Films that contain cobalt compared by work function, density of states near the Fermi level, mean nearest-neighbour distance and surface energy

Given: the work function, density of states near the Fermi level, mean nearest-neighbour distance and surface energy of 14 films that contain cobalt, as calculated with r2SCAN in VASP.

| crystal | crystal structure | film | work function (eV) | DOS within 0.2 eV of the Fermi level (states/eV per atom) | mean nearest-neighbour distance (Å) | surface energy (J/m²) |
|---|---|---|---|---|---|---|
| CoPtO2(11-20) | R-3m | 5.6 Å | 5.06 | 0.42 | 1.88 | 2.0 |
| CoNiB2(001) | P2_1/m | 5.3 Å | 4.61 | 0.67 | 1.89 | 2.4 |
| CoP(100) | Pnma | 12.5 Å | 5.19 | 0.48 | 2.17 | 2.1 |
| CoWP(001) | Pnma | 10.0 Å | 4.32 | 0.56 | 2.24 | 2.5 |
| CoPtSi2(010) | Pmc2_1 | 11.8 Å | 4.72 | 0.29 | 2.28 | 2.2 |
| CoSi2(111) | fluorite | 15.3 Å | 5.24 | 0.45 | 2.29 | 1.7 |
| Co2NiSi6(100) | I4/mmm | 7.5 Å | 5.12 | 0.51 | 2.29 | 1.8 |
| CoPtSiGe(010) | Pmc2_1 | 12.1 Å | 4.65 | 0.32 | 2.30 | 1.9 |
| CoNiSi3Ge(11-20) | R3m | 5.7 Å | 4.96 | 0.54 | 2.32 | 1.6 |
| TiCoSi4(010) | Amm2 | 6.9 Å | 4.64 | 0.38 | 2.34 | 1.3 |
| TiAlCoCu(110) | Pmm2 | 4.4 Å | 4.58 | 0.83 | 2.38 | 1.7 |
| TaCo2(10-10) | P6_3/mmc | 12.2 Å | 4.31 | 1.25 | 2.44 | 3.0 |
| TiTaAl3Co(010) | Amm2 | 3.7 Å | 3.55 | 0.87 | 2.46 | 2.0 |
| NbAlCo2(110) | P4/mmm | 7.8 Å | 4.47 | 1.05 | 2.48 | 2.6 |

The highest density of states near the Fermi level belongs to TaCo2(10-10), at 1.25 states/eV per atom, and the lowest density of states near the Fermi level to CoPtSi2(010), at 0.29 states/eV per atom. As a tendency, the density of states near the Fermi level is lower where the work function is larger. CoP(100) breaks this tendency: its work function is larger than that of CoPtSi2(010) (5.19 eV against 4.72 eV), yet its density of states near the Fermi level is higher (0.48 states/eV per atom against 0.29 states/eV per atom). A near-equal work function (4.64 eV against 4.58 eV) does not give TiCoSi4(010) and TiAlCoCu(110) a similar density of states near the Fermi level. It is 0.38 states/eV per atom for TiCoSi4(010) and 0.83 states/eV per atom for TiAlCoCu(110). Averaged over the 3 crystals that contain aluminium, the density of states near the Fermi level is 0.92 states/eV per atom, against 0.53 states/eV per atom for the others.